**Phonon-limited resistivity at 300 K and volume per atom of selected crystals that contain hafnium**

For 7 crystals that contain hafnium I calculated phonon-limited resistivity at 300 K and volume per atom with PBEsol. The runs were done in ABINIT, and the results are in the table.

| crystal | structure | resistivity from phonons at 300 K (μΩ cm) | volume per atom (Å³) |
|---|---|---|---|
| HfRu | CsCl type | 5.53 | 16.5 |
| HfB | rock salt | 8.44 | 13.8 |
| HfH2 | I4/mmm | 11.53 | 8.5 |
| HfC | rock salt | 13.73 | 12.2 |
| HfTiN2 | P-6m2 | 18.46 | 10.4 |
| Hf2N | CdI2 type | 42.24 | 15.2 |
| HfMoC | P3m1 | 104.60 | 13.8 |

Of all entries, HfMoC has the highest phonon-limited resistivity at 300 K, at 104.60 μΩ cm. HfRu has the lowest, at 5.53 μΩ cm. Knowing the volume per atom of a crystal here tells you little about its phonon-limited resistivity at 300 K.